Below you'll find band gaps for 10 crystals that contain bromine. These are calculated values (PBE, run in GPAW). The mean atomic mass column comes straight from the formula, not from the calculations. PBE band gaps are typically on the small side compared with measurements.

```
crystal     structure  mean atomic mass (u)  band gap (eV)
KBrO3             R3m                 33.40           3.88
Na2SbH2Br          Pm                 41.61           0.34
K5Br2N         P4/mmm                 46.16           0.00
SbBrO2         P4/mmm                 58.42           0.00
MgCuAsBr       P4/mmm                 60.67           0.00
Sr2Br2O          Cmmm                 70.21           3.22
Ag2As2PBr      Pmn2_1                 79.41           0.00
NbAsBr             Cm                 82.58           0.00
Cs3BrO          Pm-3m                 98.93           0.30
Pb4AsTe2Br        P-1                154.85           0.32
```

For the 4 crystals that contain oxygen, the mean band gap is 1.85 eV. For all the others it is 0.11 eV. There's no clear trend linking the band gap to the mean atomic mass among these crystals.